### Computed formation energy and volume per atom for crystals that contain bismuth

We calculated the formation energy and volume per atom of 9 crystals that contain bismuth with RPBE in SIESTA, and the results are listed below. Unlike the other columns, the mean atomic mass needs no calculation: it comes straight from the formula.

| crystal | mean atomic mass (u) | formation energy (eV/atom) | volume per atom (Å³) |
|---|---|---|---|
| La2InBiO6 (P-6m2) | 70 | -2.300 | 17.85 |
| Li2BiAsF12 (P-1) | 33 | -2.258 | 13.64 |
| Zr6BiSb (P-6m2) | 110 | -0.247 | 23.35 |
| KBiF4 (Cmmm) | 54 | -2.633 | 21.29 |
| Na3Li3Bi2 (P3m1) | 63 | -0.408 | 27.95 |
| LaSc2BiO6 (R32) | 53 | -2.805 | 13.87 |
| BaBiO3 (cubic perovskite) | 79 | -1.735 | 18.01 |
| Pd6BiSb3Se4 (Cm) | 109 | -0.344 | 22.51 |
| Pd6Bi3SbSe4 (Cm) | 122 | -0.351 | 23.14 |

No crystal here goes above the volume per atom of Na3Li3Bi2, which is 27.95 Å³, or below that of Li2BiAsF12, which is 13.64 Å³. As a rule of thumb, the formation energy tends to be higher where the volume per atom is larger. There are exceptions. Not every crystal fits, though. KBiF4 has a larger volume per atom than Li2BiAsF12 (21.29 Å³ against 13.64 Å³), yet a lower formation energy (-2.633 eV/atom against -2.258 eV/atom).